## Minimum direct gap, ionisation energy and electron affinity of films with (110) faces

Table of minimum direct gap, ionisation energy and electron affinity for 16 films with (110) faces. The calculations were done in SIESTA with LDA. Structures come from an earlier relaxation with PBE.

| crystal | crystal structure | film | minimum direct gap (eV) | ionisation energy (eV) | electron affinity (eV) |
|---|---|---|---|---|---|
| YScN2(110) | P4/mmm | 4.7 Å | 0.3 | 2.9 | 2.7 |
| Sc4AlN5(110) | I4/mmm | 8.9 Å | 0.3 | 3.7 | 3.4 |
| Na2LiGaAs2(110) | Cmce | 4.6 Å | 1.0 | 3.8 | 3.1 |
| GeSn(110) | zinc blende | 11.0 Å, H-capped | 0.2 | 4.5 | 4.3 |
| SiGe2Sn(110) | I-42d | 6.3 Å, H-capped | 1.5 | 4.8 | 3.6 |
| Si(110) | Ia-3 | 7.1 Å, H-capped | 1.1 | 4.8 | 3.7 |
| SiC(110) | zinc blende | 9.3 Å, H-capped | 2.0 | 5.2 | 3.2 |
| MgSnAs2(110) | I-42d | 8.7 Å | 1.0 | 5.3 | 4.5 |
| MgSiN2(110) | I-42d | 6.5 Å | 2.7 | 5.4 | 3.0 |
| GaCuSe2(110) | I-42d | 6.0 Å | 1.1 | 5.7 | 4.8 |
| CuBS2(110) | I-42d | 5.3 Å | 1.2 | 5.8 | 4.6 |
| GaN(110) | zinc blende | 8.0 Å | 1.5 | 6.0 | 4.5 |
| GeSe2(110) | I-42d | 15.0 Å | 1.3 | 6.2 | 4.9 |
| ZnBeO2(110) | I-42d | 7.6 Å | 2.9 | 6.7 | 4.0 |
| TaAlO4(110) | C2/m | 3.6 Å | 4.1 | 7.6 | 3.6 |
| HfSiO4(110) | I4_1/amd | 4.7 Å | 3.8 | 8.1 | 4.4 |

The minimum direct gap of TaAlO4(110) is largest in the table at 4.1 eV, while that of GeSn(110) is smallest at 0.2 eV. On the whole, crystals with a higher ionisation energy also have a larger minimum direct gap, though not every pair follows this. GaCuSe2(110) and SiGe2Sn(110) don't fit this. The ionisation energy of GaCuSe2(110) is higher (5.7 eV vs. 4.8 eV), but its minimum direct gap of 1.1 eV is smaller than the 1.5 eV of SiGe2Sn(110). For MgSnAs2(110) and MgSiN2(110) the ionisation energy is close, 5.3 eV against 5.4 eV. The minimum direct gap is not: 1.0 eV against 2.7 eV.